The substitution energy and density of states near the Fermi level of 8 titanium-doped crystals were obtained from PBE calculations performed with CP2K and are collected in the table.

| crystal | crystal structure | defect | substitution energy (eV) | DOS within 0.4 eV of the Fermi level (states/eV per atom) |
|---|---|---|---|---|
| ScTaMo4 | F-43m | Ti-doped, cell of 24 atoms | 0.132 | 0.63 |
| VMoN2 | P-3m1 | Ti-doped, cell of 32 atoms | −2.355 | 0.44 |
| Zr2HfN3 | Pmmn | Ti-doped, cell of 24 atoms | 0.429 | 0.34 |
| Ta5NbC6 | P2/m | Ti-doped, cell of 24 atoms | −0.661 | 0.32 |
| HfTaNbC3 | P3m1 | Ti-doped, cell of 24 atoms | 0.461 | 0.30 |
| Tl6BiSb5 | P-4m2 | Ti-doped, cell of 24 atoms | 0.114 | 0.30 |
| ZrTaC2 | R-3m | Ti-doped, cell of 28 atoms | −0.203 | 0.27 |
| TaSiC2 | P3m1 | Ti-doped, +1.5% biaxial strain in the (0001) plane, cell of 32 atoms | −0.647 | 0.23 |

Of all entries, Ti-doped ScTaMo4 has the highest density of states near the Fermi level and Ti-doped TaSiC2 the lowest, with 0.63 states/eV per atom and 0.23 states/eV per atom respectively. For the crystals listed, the substitution energy does not follow the density of states near the Fermi level in any evident way. When the crystals are divided according to whether they contain carbon, mean densities of states near the Fermi level of 0.28 states/eV per atom (for the 4 that do) and 0.43 states/eV per atom (for the others) are found. All defects are neutral. Their energies are given for atoms exchanged with the pure elements.